## Defect formation energy, maximum shift of a host atom and outward shift of the neighbours of point defects in crystals that contain molybdenum: calculated values

For 10 point defects in crystals that contain molybdenum I computed the defect formation energy, maximum shift of a host atom and outward shift of the neighbours with SevenNet-l3i5+D3(BJ) in SevenNet 0.13.0. The table gives the results.

```
crystal,crystal structure,defect,defect formation energy (eV),max. shift of a host atom (Å),mean outward shift of neighbours (Å)
Mo2TeS3,P3m1,"S vacancy (site 3 of 3), cell of 23 atoms",3.2,0.31,0.159
Mo2SeS3,P3m1,"Se-on-Mo antisite (next to 3 S and 3 Se), cell of 24 atoms",4.7,0.20,0.130
WMoTeS3,P3m1,"S vacancy (site 2 of 3), cell of 23 atoms",3.2,0.11,0.081
W3MoSe5S3,P3m1,"S vacancy (site 2 of 3), cell of 35 atoms",3.4,0.09,0.070
MoSeS,P3m1,"Se vacancy (site 3 of 4), cell of 35 atoms",2.3,0.08,0.050
WMoSe3S,P3m1,"Se vacancy (site 3 of 3), cell of 23 atoms",2.6,0.05,0.018
W3MoS8,Pmm2,"S vacancy (site 4 of 4), cell of 23 atoms",3.3,0.05,0.038
Mo2Se3S,P3m1,"Se-on-S antisite, cell of 24 atoms",0.4,0.04,0.034
Mo4Se5S3,Cm,"Se-on-S antisite (site 1 of 3), cell of 24 atoms",0.5,0.02,0.022
WMoSe4,P-6m2,"Mo-on-W antisite, cell of 24 atoms",-0.3,0.00,-0.003
```

Most crystals with a larger maximum shift of a host atom also have a larger outward shift of the neighbours. An exception to this tendency: the Se vacancy in WMoSe3S has a maximum shift of a host atom of 0.05 Å, above the 0.04 Å of the Se-on-S antisite in Mo2Se3S, but its outward shift of the neighbours (0.018 Å) is smaller than that of the Se-on-S antisite in Mo2Se3S (0.034 Å). At the top of the range in outward shift of the neighbours is the S vacancy in Mo2TeS3 with 0.159 Å, at the bottom the Mo-on-W antisite in WMoSe4 with −0.003 Å. Each defect is neutral, and its energy assumes that atoms are exchanged with the pure elements.